Below you'll find the maximum atomic spin moments of 9 crystals that contain aluminium. Everything was calculated in Quantum ESPRESSO 7.5 at the BLYP level. Before any of this, the crystal structures were relaxed using PBEsol. The mean atomic mass follows directly from the chemical formula, so no calculation was needed for it.

\begin{tabular}{lrrr}
\hline
crystal & structure & max. spin moment of an atom (μB) & mean atomic mass (u) \\
\hline
AlFeBi2O6 & R3 & 3.7 & 59.7 \\
AlFeBi2S6 & R3 & 3.5 & 69.3 \\
AlFeBi2Se6 & R3 & 3.4 & 97.5 \\
MnAlGe & P4/nmm & 1.8 & 51.5 \\
AlFe & P2\_13 & 1.7 & 41.4 \\
MnAlSi & P4/nmm & 1.5 & 36.7 \\
YTiAl2O6 & P4/mmm & 1.0 & 28.7 \\
Cr4AlS8 & F-43m & 0.2 & 37.8 \\
AlMo4S8 & F-43m & 0.1 & 51.3 \\
\hline
\end{tabular}

AlFeBi2O6 has the largest maximum atomic spin moment here, 3.7 μB. At the other end is AlMo4S8, with 0.1 μB. There's a general trend here: the larger the maximum atomic spin moment, the higher the mean atomic mass, more or less.

One exception is MnAlSi against AlMo4S8: MnAlSi has the larger maximum atomic spin moment (1.5 μB versus 0.1 μB), but its mean atomic mass is lower, 36.7 u versus 51.3 u. AlFeBi2O6 and AlFeBi2Se6 don't follow it either: AlFeBi2O6 has the larger maximum atomic spin moment, 3.7 μB to 3.4 μB for AlFeBi2Se6, but a mean atomic mass of 59.7 u, which is lower than the 97.5 u of AlFeBi2Se6.